Outward shift of the neighbours and maximum shift of a host atom of bromine vacancies

We used MACE 0.3.16 with MACE-MPA-0 to calculate the outward shift of the neighbours and maximum shift of a host atom of 10 bromine vacancies, and the table summarizes what came out.

```
crystal      crystal structure                                                                  defect  mean outward shift of neighbours (Å)  max. shift of a host atom (Å)
K3BrCl2                  P-3m1                                            Br vacancy, cell of 35 atoms                                   0.1                            0.4
Rb2PtBr6                 Fm-3m                                            Br vacancy, cell of 35 atoms                                   0.0                            0.2
RbMgHBr2                  Pmmm                                            Br vacancy, cell of 29 atoms                                   0.1                            0.1
Sc2PBr3                 P4/mmm                              Br vacancy (4-fold site), cell of 23 atoms                                   0.0                            0.1
Cs6ZnCdBr10              I-42m                    Br vacancy (next to 8 Br and 6 Cs), cell of 35 atoms                                  −0.1                            0.5
Na4BrCl3                  Immm  Br vacancy, −0.75% biaxial strain in the (100) plane, cell of 31 atoms                                   0.0                            0.1
CaBr2                 P4_2/mnm                                            Br vacancy, cell of 23 atoms                                   0.1                            0.2
NaLiBrCl                   R3m                                            Br vacancy, cell of 27 atoms                                   0.3                            0.4
RbKIBr                  P4/mmm                                            Br vacancy, cell of 31 atoms                                   0.2                            0.4
Mg2AsBr                    R3m                                            Br vacancy, cell of 27 atoms                                  −0.5                            0.7
```

The outward shift of the neighbours is largest for the Br vacancy in NaLiBrCl (0.3 Å) and smallest for the Br vacancy in Mg2AsBr (−0.5 Å). The maximum shift of a host atom does not follow the outward shift of the neighbours in any evident way here.